Calculated maximum atomic spin moment, density of states near the Fermi level and degree of spin polarisation near the Fermi level for crystals that contain silicon

For 8 crystals that contain silicon, we calculated the maximum atomic spin moment, density of states near the Fermi level and degree of spin polarisation near the Fermi level with PBE, using ABINIT, and collect the results here. Prior to these calculations, each structure was relaxed using PBEsol.

\begin{tabular}{lrrrr}
\hline
crystal & structure & max. spin moment of an atom (μB) & DOS within 0.2 eV of the Fermi level (states/eV per atom) & degree of spin polarisation (\%) \\
\hline
FeSi & zinc blende & 1.1 & 1.5 & 70.4 \\
CoSi & CsCl type & 0.5 & 0.8 & 57.2 \\
VPtSi & half-Heusler & 1.0 & 0.8 & 96.9 \\
Co2Ni2SiGe & P3m1 & 0.1 & 0.8 & 7.0 \\
FeSi & rock salt & 1.2 & 1.4 & 61.7 \\
VSiC2 & P3m1 & 0.4 & 0.6 & 10.2 \\
Co2Pt2SiGe & P3m1 & 0.8 & 0.7 & 36.2 \\
VNiSi & half-Heusler & 0.7 & 1.3 & 79.2 \\
\hline
\end{tabular}

Crystals with a higher degree of spin polarisation near the Fermi level tend to have a larger maximum atomic spin moment as well. Despite a degree of spin polarisation near the Fermi level of 96.9 %, higher than the 61.7 % of FeSi (rock salt), VPtSi has a maximum atomic spin moment of 1.0 μB, which is smaller than the 1.2 μB of FeSi (rock salt). In this set, the degree of spin polarisation near the Fermi level is highest for VPtSi (96.9 %) and lowest for Co2Ni2SiGe (7.0 %). For the 3 crystals that contain cobalt, the mean degree of spin polarisation near the Fermi level is 33.5 %, compared with 63.7 % for all other entries.